Using SevenNet-0 as implemented in SevenNet, the elastic constant C33, elastic constant C44, volume per atom and elastic constant C13 were computed for 10 crystals that contain lithium. The table summarizes these values.

| crystal | structure | C33 (GPa) | C44 (GPa) | volume per atom (Å³) | C13 (GPa) |
|---|---|---|---|---|---|
| LiNi6P4 | P-6m2 | 199.45 | 32.1 | 11.83 | 147 |
| Ba2LiAlO4 | P4/mmm | 102.76 | 24.1 | 15.56 | 58 |
| Li2Cd2PN | R3m | 103.99 | 27.4 | 16.12 | 45 |
| LiMg5O3F5 | R3m | 137.57 | 33.9 | 11.34 | 41 |
| LiPd2AsO4 | P4/nmm | 50.53 | 13.7 | 12.99 | 32 |
| K4LiF5 | R-3m | 60.02 | 18.0 | 17.32 | 22 |
| CaLi4CdGe2 | R-3m | 45.52 | 1.2 | 17.88 | 20 |
| Na2Li2TeSe | R3m | 31.34 | 12.7 | 25.55 | 18 |
| Li2GaBC2 | P-6m2 | 130.95 | 35.8 | 9.69 | 16 |
| LiTl2FeF6 | P-3m1 | 70.83 | 1.1 | 16.26 | 11 |

Among the crystals in the table, Na2Li2TeSe has the largest volume per atom, at 25.55 Å³, and Li2GaBC2 the smallest, at 9.69 Å³. In general, the elastic constant C44 is lower where the volume per atom is larger, with some exceptions. A case that does not fit is that of Li2Cd2PN and LiPd2AsO4. The volume per atom is 16.12 Å³ for Li2Cd2PN and 12.99 Å³ for LiPd2AsO4, and the elastic constant C44 is 27.4 GPa and 13.7 GPa, so the crystal with the larger volume per atom here has the higher elastic constant C44. The crystals Li2Cd2PN and LiTl2FeF6 have nearly the same volume per atom (16.12 Å³ and 16.26 Å³), but clearly different values of elastic constant C44 (27.4 GPa and 1.1 GPa).